Listed below are 6 crystals that contain calcium together with their bulk modulus and mean nearest-neighbour distance. All values were calculated with BLYP using SIESTA.

| crystal | bulk modulus (GPa) | mean nearest-neighbour distance (Å) |
|---|---|---|
| SrCa3Hg2Sn2 (P-4m2) | 32.8 | 3.4049 |
| CaZrSb2 (R-3m) | 50.2 | 3.0603 |
| CaTiO3 (cubic perovskite) | 171.3 | 2.1219 |
| Sr3CaHg2Sn2 (P-4m2) | 32.4 | 3.5067 |
| CaF2 (fluorite) | 73.3 | 2.4108 |
| CaZrP2 (R-3m) | 74.7 | 2.7668 |

A tendency can be seen for the bulk modulus to be lower in crystals whose mean nearest-neighbour distance is larger. CaZrP2 and CaF2 go against this. Although the mean nearest-neighbour distance of CaZrP2 (2.7668 Å) is larger than that of CaF2 (2.4108 Å), a higher bulk modulus is obtained for CaZrP2: 74.7 GPa against 73.3 GPa. Among the listed crystals, the bulk modulus is highest for CaTiO3, at 171.3 GPa, and lowest for Sr3CaHg2Sn2, at 32.4 GPa.